Calculated effective hole mass, volume per atom and density of crystals that contain bromine

Using PBE+D3(BJ) in SIESTA 5.4.2, we obtain the effective hole mass, volume per atom and density of 11 crystals that contain bromine. The table below lists the results. The formula fixes the mean atomic mass, so this column does not depend on the calculations.

| crystal | structure | hole mass (mₑ) | volume per atom (Å³) | mean atomic mass (u) | density (g/cm³) |
|---|---|---|---|---|---|
| CuAgIBr | R3m | 0.55 | 29.100 | 94.56 | 5.396 |
| Na2CuBr3 | P-3m1 | 2.24 | 23.147 | 58.21 | 4.176 |
| Cs2AgBiI4Br2 | I4/mmm | 0.36 | 41.833 | 125.01 | 4.962 |
| RbK5Br6 | C2/m | 1.31 | 36.189 | 63.37 | 2.908 |
| Li5BrCl4 | I4/mmm | 0.98 | 16.792 | 25.64 | 2.536 |
| Na3LiBr4 | Pm-3m | 0.94 | 24.482 | 49.44 | 3.353 |
| KSr2AsBr2 | P-6m2 | 1.00 | 33.516 | 74.84 | 3.708 |
| RbBr | rock salt | 1.41 | 41.037 | 82.69 | 3.346 |
| Cs3BrCl2 | P-6m2 | 4.04 | 43.633 | 91.59 | 3.486 |
| In2BrN | R3m | 1.05 | 23.849 | 80.89 | 5.632 |
| RbPbI2Br | Pmmm | 0.37 | 42.214 | 125.27 | 4.928 |

The volume per atom ranges from 16.792 Å³ for Li5BrCl4 to 43.633 Å³ for Cs3BrCl2. Where the volume per atom is larger, the mean atomic mass is mostly higher too. An exception is RbK5Br6: its volume per atom of 36.189 Å³ is larger than that of CuAgIBr (29.100 Å³), while its mean atomic mass of 63.37 u is lower than that of CuAgIBr (94.56 u). Cs2AgBiI4Br2 and RbBr have nearly the same volume per atom, 41.833 Å³ and 41.037 Å³, but their mean atomic mass differs clearly: 125.01 u against 82.69 u.